This entry collects maximum zone-centre phonon frequency without LO shift and mean nearest-neighbour distance for 10 crystals that contain gallium. The values come from PBEsol calculations carried out in VASP.

```
crystal     structure  max. phonon at Γ, no LO shift (cm⁻¹)  mean nearest-neighbour distance (Å)
ScGaO3            R32                                644.66                                1.994
Sc3GaN4        P4/mmm                                678.67                                2.170
Ga2SbN          P-4m2                                420.32                                2.225
Ga2AsCl        Pmn2_1                                290.76                                2.426
GaTlAsP          P3m1                                291.89                                2.489
YGaSbP           Pmm2                                299.48                                2.534
GaFe2Pt         F-43m                                224.83                                2.555
Sc2AlGaSe6         R3                                321.12                                2.575
Cs2LiGaCl6      Fm-3m                                276.96                                2.641
GaIn3Sb4         Amm2                                195.16                                2.740
```

On the whole, the mean nearest-neighbour distance tends to be smaller where the maximum zone-centre phonon frequency without LO shift is higher. Sc2AlGaSe6 and Ga2AsCl run against this trend. The maximum zone-centre phonon frequency without LO shift of Sc2AlGaSe6 is higher (321.12 cm⁻¹ versus 290.76 cm⁻¹), while its mean nearest-neighbour distance is larger (2.575 Å versus 2.426 Å). GaIn3Sb4 has the largest mean nearest-neighbour distance in the table, at 2.740 Å, while ScGaO3 has the smallest, at 1.994 Å.